Listed below are the distance to the site's neighbours and change in volume per atom of 11 point defects in crystals that contain selenium. All values were calculated with GFN1-xTB using tblite.

| crystal | crystal structure | defect | mean distance to neighbours (Å) | change in volume (%) |
|---|---|---|---|---|
| Bi4TeSe | P-3m1 | 16.7% Br | 3.27 | 0.625 |
| W2Se3S | Pmn2_1 | 16.7% Sb | 2.77 | -2.907 |
| ZrSe2 | P2_1/c | 25% Ta | 2.68 | -7.381 |
| W3MoSe5S3 | P3m1 | Cl-doped, cell of 36 atoms | 2.67 | -0.009 |
| W2SeS3 | P3m1 | Cl-doped, cell of 24 atoms | 2.65 | 0.471 |
| Ti3SeS2 | P-6m2 | Hf-doped, cell of 24 atoms | 2.63 | 3.712 |
| W3MoSe4S4 | Cm | 12.5% Cl | 2.63 | 0.150 |
| MoSeS | R3m | 6.25% Cl, −3% biaxial strain in the (0001) plane | 2.61 | 0.729 |
| WMo3Se4S4 | P3m1 | 6.25% As | 2.57 | -0.805 |
| Mo4Se5S3 | Cm | 20% P | 2.44 | -0.813 |
| WMoSe3S | P3m1 | Cr-doped, cell of 24 atoms | 2.40 | -2.791 |

Sorting by the distance to the site's neighbours does not bring the change in volume per atom into any recognisable order. The largest distance to the site's neighbours in the table is found for Bi4TeSe with 16.7% Br (3.27 Å), the smallest for Cr-doped WMoSe3S (2.40 Å).